### Computed ionisation energy, band gap and electron affinity for films that contain oxygen

Below are calculated values for 14 films that contain oxygen. The table gives the ionisation energy, band gap and electron affinity, computed with PBE in Quantum ESPRESSO. The structures used here were relaxed with LDA before these calculations were made.

```
crystal        crystal structure                    film  ionisation energy (eV)  band gap (eV)  electron affinity (eV)
LuAl3O6(0001)                  –  9 Å, Lu at the surface                     1.9            0.6                     1.3
HfGeO4(100)                 Cmmm                  12.9 Å                     7.9            1.4                     6.4
TiO2(001)                 rutile                  14.6 Å                     6.0            2.3                     3.7
YAlO3(11-20)                P3m1                   9.9 Å                     4.6            2.9                     1.8
TiSnO4(100)                I-4m2                   7.6 Å                     7.0            2.9                     4.1
GeO2(0001)                P3_221                   9.4 Å                     8.1            3.1                     4.9
BaCO3(001)                  Pnma                  17.7 Å                     4.1            3.3                     0.8
CaMoO4(001)               I4_1/a                  11.1 Å                     7.3            3.4                     4.0
ZrO2(100)               P4_2/nmc                   7.1 Å                     5.7            3.4                     2.2
MgO(001)               rock salt                  10.4 Å                     5.2            3.7                     1.5
HfO2(100)               P4_2/nmc                   7.0 Å                     5.6            3.8                     1.8
YClO(101)                 P4/nmm                  13.2 Å                     6.2            4.3                     1.9
Al2O3(0001)                 R-3c                   8.6 Å                     6.4            4.7                     1.7
SiO2(101)               P4_12_12                   8.0 Å                     8.6            5.6                     3.0
```

In general, a higher ionisation energy goes with a larger electron affinity. Al2O3(0001) and ZrO2(100) go against this. Al2O3(0001) has a higher ionisation energy (6.4 eV against 5.7 eV), yet its electron affinity is smaller (1.7 eV against 2.2 eV). Of the crystals in the table, 3 contain aluminium. They average 4.3 eV in ionisation energy. The remaining crystals average 6.5 eV. The ionisation energy is highest for SiO2(101) (8.6 eV) and lowest for LuAl3O6(0001) (1.9 eV).